Crystals of four elements: net spin moments per atom

For 13 crystals of four elements, we calculate the net spin moments per atom with PBEsol, running the calculations in the unnamed code, and collect the results in the table below. We take the structures as relaxed with PBE and do not relax them again. Unlike the other columns, the mean atomic mass needs no calculation beyond the formula itself.

| crystal | structure | net moment per atom (μB) | mean atomic mass (u) |
|---|---|---|---|
| MnFeNiPt | Pmm2 | 0.000 | 91.1 |
| CaMnBiAs | I4/mmm | 0.000 | 94.7 |
| MgNiPd2O4 | C2/m | 0.000 | 45.0 |
| BaCu2GeO4 | P-3m1 | 0.066 | 50.1 |
| CdCu2GeO4 | P-3m1 | 0.080 | 47.0 |
| CoNiPd2O4 | C2/m | 0.102 | 49.3 |
| Ba2TiRuO6 | Fm-3m | 0.199 | 52.0 |
| CaLaRu2O6 | Fm-3m | 0.266 | 47.7 |
| BaLaRu2O6 | Fm-3m | 0.285 | 57.4 |
| NaLaRu2O6 | Fm-3m | 0.291 | 46.0 |
| MnNiPd2O4 | C2/m | 0.546 | 48.8 |
| MnCoNiCu | P4mm | 0.928 | 59.0 |
| MnFeCoNi | P4mm | 2.162 | 57.1 |

The net spin moment per atom and the mean atomic mass show no clear relation in this table.

Some of these crystals exist only on paper, and calculations of this kind do not reveal which of them can be made.